## Results for crystals of space group Pm-3m: mean nearest-neighbour distance and transverse speed of sound

Calculated with SevenNet-0 in SevenNet, the mean nearest-neighbour distance and transverse speed of sound of 17 crystals of space group Pm-3m are collected in the table below.

| crystal | mean nearest-neighbour distance (Å) | transverse speed of sound (km/s) |
|---|---|---|
| NaLi3I4 | 3.0813 | 1.5 |
| Mn4Co8PbSb3 | 2.5808 | 1.5 |
| Pb4SeS3 | 3.0311 | 1.7 |
| Ba3GeO | 2.9631 | 1.8 |
| Sb | 3.1066 | 1.9 |
| CoPd3Si8 | 2.3606 | 1.9 |
| Sr4Te3Se | 3.3130 | 2.0 |
| Ca4Te3Se | 3.1552 | 2.3 |
| Sn4AsP3 | 2.8183 | 2.5 |
| Mg3GaN | 2.3527 | 2.5 |
| Ca3MgSe4 | 2.9293 | 2.6 |
| ZrHf3N4 | 2.2791 | 2.8 |
| Hf3VC4 | 2.2756 | 3.6 |
| Al4AsP3 | 2.5671 | 4.1 |
| Sc3TiN4 | 2.2241 | 4.7 |
| Zr3VC4 | 2.3113 | 4.8 |
| Ti3VC4 | 2.1467 | 5.4 |

The transverse speed of sound decreases step by step along Ti3VC4 5.4 km/s, Zr3VC4 4.8 km/s, Hf3VC4 3.6 km/s, where only one element changes down a group. In most pairs, the crystal with the higher transverse speed of sound has the smaller mean nearest-neighbour distance.

Ca4Te3Se and Mn4Co8PbSb3 run against this tendency: Ca4Te3Se has the higher transverse speed of sound (2.3 km/s against 1.5 km/s), yet its mean nearest-neighbour distance is larger, 3.1552 Å against 2.5808 Å. Sr4Te3Se is a further exception. Its transverse speed of sound is higher than that of Pb4SeS3 (2.0 km/s against 1.7 km/s), yet its mean nearest-neighbour distance is larger than that of Pb4SeS3 (3.3130 Å against 3.0311 Å). The 3 crystals that contain vanadium have a mean transverse speed of sound of 4.6 km/s, the others one of 2.4 km/s.